### Calculated minimum direct gaps of crystals that contain tin

Calculations with PBE0 in VASP provide the minimum direct gaps of 6 crystals that contain tin, which are set out in the table below. The crystal structures used in these calculations had previously been relaxed with HSE06. Whereas the other quantities were calculated, the mean atomic mass is obtained directly from the formula of each crystal.

```
crystal    structure  minimum direct gap (eV)  mean atomic mass (u)
ZnSnP2         I-42d                      2.3                    62
Zn2SnO4         Cmmm                      3.3                    45
ZnSnO3           R3c                      3.9                    46
SrSnO3        I4/mcm                      4.2                    51
Mg2GeSnO6       C2/m                      5.0                    34
SnSiO4           I-4                      6.2                    35
```

As a rough tendency, rather than a strict rule, the mean atomic mass is lower for those crystals whose minimum direct gap is larger. An exception can be seen in SrSnO3 compared with Zn2SnO4, since SrSnO3 has a larger minimum direct gap (4.2 eV as opposed to 3.3 eV) but a higher mean atomic mass (51 u as opposed to 45 u). The mean minimum direct gap is 3.2 eV among the 3 crystals that contain zinc and 5.1 eV among those that do not.